The table lists density and elastic constant C12 for 9 crystals of three elements. All values were calculated with r2SCAN in VASP.

```
crystal,structure,density (g/cm³),C12 (GPa)
Ta4C3N,Pm-3m,14.57,124.37
Co3NiSi4,R3,6.78,157.84
TiAlNi2,Heusler,6.39,152.11
Zr3VC4,Pm-3m,6.37,113.97
CdHgS2,P-4m2,6.06,38.37
MgCd2Te3,I-4m2,5.04,22.84
Si6SnPb,R3m,4.32,44.99
Al6SbAs5,P3m1,3.81,43.13
B4P3N,P-43m,3.08,86.20
```

Where the elastic constant C12 is higher, the density is mostly higher too. Exceptions exist. Take B4P3N: its elastic constant C12, 86.20 GPa, is higher than that of CdHgS2, 38.37 GPa. Yet its density, 3.08 g/cm³, is lower than that of CdHgS2, 6.06 g/cm³. No crystal in the table exceeds Co3NiSi4 in elastic constant C12, at 157.84 GPa. None falls below MgCd2Te3, at 22.84 GPa.